# Minimum direct gap and ionisation energy across a set of films with (110) faces that contain iodine

Using r2SCAN calculations run in GPAW, the minimum direct gap and ionisation energy were determined for 7 films with (110) faces that contain iodine. The results are shown below.

```
crystal       crystal structure    film  minimum direct gap (eV)  ionisation energy (eV)
LiI(110)              rock salt   8.5 Å                      4.4                   6.228
Rb2ICl(110)              P4/mmm  14.6 Å                      4.3                   5.382
Cs2IBr(110)              P4/mmm   9.3 Å                      4.3                   5.304
CsTlICl(110)               P4mm  13.7 Å                      3.4                   5.173
Li3ICl2(110)             I4/mmm  11.0 Å                      5.7                   6.663
NaI(110)              rock salt   9.1 Å                      4.0                   5.960
RbKIBr(110)              P4/mmm  13.8 Å                      4.7                   6.032
```

Sorting the crystals by minimum direct gap reveals a general tendency for the ionisation energy to be higher where the minimum direct gap is larger. The trend does not hold for every pair. For Cs2IBr(110) the minimum direct gap is 4.3 eV, larger than the 4.0 eV of NaI(110), but the ionisation energy of Cs2IBr(110) is 5.304 eV, which is lower than the 5.960 eV found for NaI(110). At 5.7 eV, the minimum direct gap of Li3ICl2(110) is largest among these crystals, and at 3.4 eV, that of CsTlICl(110) is smallest.